Calculated density and volume per atom for a set of elemental crystals

The table lists density and volume per atom for 10 elemental crystals, calculated at the PBE level with the unnamed plane-wave code.

| crystal | density (g/cm³) | volume per atom (Å³) |
|---|---|---|
| C (P3_212) | 3.6 | 5.49 |
| Co (diamond) | 6.6 | 14.93 |
| Ru (Pm-3m) | 10.6 | 15.86 |
| Os (I4_1/amd) | 19.6 | 16.09 |
| Ga (Cmcm) | 6.0 | 19.14 |
| Lu (hcp) | 10.0 | 29.18 |
| Au (diamond) | 11.2 | 29.24 |
| Na (Ia-3) | 0.9 | 42.58 |
| Bi (Ia-3) | 8.0 | 43.23 |
| Na (diamond) | 0.7 | 52.06 |

No clear trend links the volume per atom to the density for these crystals. Density is the mean atomic mass divided by the volume per atom. With mass in u and volume in Å³, multiplying by 1.6605 gives g/cm³. Ru and Os have nearly the same volume per atom (15.86 Å³ and 16.09 Å³) but clearly different densities (10.6 g/cm³ and 19.6 g/cm³). The volume per atom ranges from 5.49 Å³ for C to 52.06 Å³ for Na (diamond).